**Nitrogen vacancies: outward shift of the neighbours and maximum shift of a host atom**

Listed below are the outward shift of the neighbours and maximum shift of a host atom of 8 nitrogen vacancies. All values were calculated with PBE using the unnamed plane-wave code.

```
crystal     crystal structure                                               defect  mean outward shift of neighbours (Å)  max. shift of a host atom (Å)
ScInN2                   R-3m           N vacancy (next to 6 In), cell of 31 atoms                                  0.01                          0.019
Nb3CN2                  P-6m2                          N vacancy, cell of 23 atoms                                  0.03                          0.026
NbVN2                    Pmm2   N vacancy (next to 2 Nb and 4 V), cell of 31 atoms                                  0.04                          0.062
Ge3N4                    P31c            N vacancy (site 2 of 4), cell of 27 atoms                                 -0.08                          0.088
Si2GeN4                  Imma  N vacancy (next to 2 Ge and 2 Si), cell of 27 atoms                                  0.00                          0.150
AlGaIn5N7                 R3m            N vacancy (site 4 of 7), cell of 41 atoms                                 -0.04                          0.191
AlGa5In2N8                 Pm            N vacancy (site 8 of 8), cell of 31 atoms                                 -0.02                          0.271
AlGaAsN                  P3m1                          N vacancy, cell of 35 atoms                                 -0.88                          0.875
```

- A maximum shift of a host atom of 0.875 Å is calculated for the N vacancy in AlGaAsN, the largest value in the table. The smallest, 0.019 Å, belongs to the N vacancy in ScInN2.
- Where the maximum shift of a host atom is larger, the outward shift of the neighbours is usually smaller.
- An exception is the N vacancy in NbVN2: its maximum shift of a host atom is larger than that of the N vacancy in ScInN2 (0.062 Å against 0.019 Å), yet its outward shift of the neighbours is larger (0.04 Å against 0.01 Å).
- The N vacancy in AlGa5In2N8 is also an exception. Although a larger maximum shift of a host atom is recorded for the N vacancy in AlGa5In2N8 than for the N vacancy in Ge3N4 (0.271 Å vs. 0.088 Å), a larger outward shift of the neighbours is obtained for it (-0.02 Å vs. -0.08 Å).